## Results for crystals that contain cobalt: elastic constant C11 and Young's modulus

The table below lists the elastic constant C11 and Young's modulus of 8 crystals that contain cobalt, calculated with PET-OMat-S in UPET.

```
crystal,structure,C11 (GPa),Young's modulus (GPa)
Li2FeCoAs2,P-4m2,134.24,91.8
CoRh,WC type,300.79,257.5
Mn4Co3Pt,P4/mmm,264.93,210.3
ZrCo6SiGe5,P6mm,294.94,246.6
Co2NiPt,P4/mmm,269.63,254.8
MnCo,CsCl type,264.12,242.2
Fe4Co3Pd,Im-3m,170.32,97.6
MnFeCoNi9,P4mm,248.81,236.2
```

In most cases, the crystals whose Young's modulus is higher are also those whose elastic constant C11 is higher. One exception is Co2NiPt, whose Young's modulus of 254.8 GPa is higher than the 246.6 GPa of ZrCo6SiGe5, whilst its elastic constant C11, 269.63 GPa, is lower than 294.94 GPa. With 257.5 GPa, the Young's modulus of CoRh is the highest in this table. The Young's modulus of Li2FeCoAs2, 91.8 GPa, is the lowest.